Results for crystals of three elements: band gaps

The band gaps of 10 crystals of three elements are listed below. They were computed with Quantum ESPRESSO 7.5, using PBE+D3(BJ). All structures had first been relaxed with PBEsol. The mean atomic mass in the table was not calculated. It is taken from the formula.

```
crystal   structure  band gap (eV)  mean atomic mass (u)
Na3S2O           P3            1.2                    25
AlGaO3          R3c            4.0                    29
GaInP2       Pmn2_1            1.1                    62
KAuO2          Cmcm            1.6                    67
Cd3HgS4        P3m1            0.6                    83
Sb2TeS2      I4/mmm            0.0                    87
InCu2Ag        P3m1            0.0                    87
GaInSb2       I-42d            0.0                   107
CuAuSn2        Pnnm            0.0                   124
Ga2InBi3       P3m1            0.0                   147
```

If only the 3 crystals that contain oxygen are counted, the mean band gap is 2.3 eV. The other crystals give a mean of 0.2 eV. The band gap and the mean atomic mass tend to move in opposite directions. Where the band gap is larger, the mean atomic mass is mostly lower. Compare AlGaO3 with Na3S2O. The band gap is larger for AlGaO3 (4.0 eV) than for Na3S2O (1.2 eV). Still, the mean atomic mass of AlGaO3 is higher, at 29 u against 25 u. The band gaps here come from PBE+D3(BJ). Such values are usually smaller than measured ones.